We calculated the formation energy, elastic constant C12 and elastic constant C44 of 16 crystals that contain zirconium with PET-MAD-S 1.6, using UPET, and list them in the table.

```
crystal         structure  formation energy (eV/atom)  C12 (GPa)  C44 (GPa)
ZrRuTe       half-Heusler                     −0.7643       99.7      44.65
Ca3Zr3In2N2         P-4m2                     −0.8777       51.1      60.28
ZrAg               P4/nmm                     −0.1274       96.5      62.92
Zr2TiAl            P4/mmm                     −0.1893       48.8      64.23
MgZrAlIr            F-43m                     −0.6224      110.1      86.31
ZrHfN2             P4/mmm                     −1.9446      198.8      91.75
ZrHfAl4             F-43m                     −0.5549       45.7      92.75
Zr4WSi5              R-3m                     −0.4890       97.3     100.05
ZrMoCN                R3m                     −0.8529      196.0     145.61
ZrNb4C2N3            R-3m                     −1.0494      156.9     155.72
Zr2MoN3             P-3m1                     −1.3930      188.3     164.01
Zr2Nb2CN3            R-3m                     −1.3770      152.9     165.93
Zr6CN5              P-3m1                     −1.8459      110.4     168.11
Zr3HfN4              R-3m                     −1.9658      110.1     168.80
ZrHfVN3              P3m1                     −1.6811      136.6     179.07
ZrHf2C2N             P3m1                     −1.4515      115.7     179.35
```

On the whole, the elastic constant C44 is lower where the formation energy is higher, although the rule is not strict. Zr4WSi5 and Ca3Zr3In2N2 provide a counterexample. The formation energy of Zr4WSi5 is higher (−0.4890 eV/atom against −0.8777 eV/atom), but the elastic constant C44 of Zr4WSi5 is higher (100.05 GPa against 60.28 GPa). The formation energy ranges from −1.9658 eV/atom for Zr3HfN4 up to −0.1274 eV/atom for ZrAg. The 10 crystals that contain nitrogen have a mean formation energy of −1.4439 eV/atom, against −0.4579 eV/atom for the others. The comparison of ZrHfN2 with Zr3HfN4 shows that a similar formation energy (−1.9446 eV/atom and −1.9658 eV/atom) does not imply a similar elastic constant C44 (91.75 GPa and 168.80 GPa).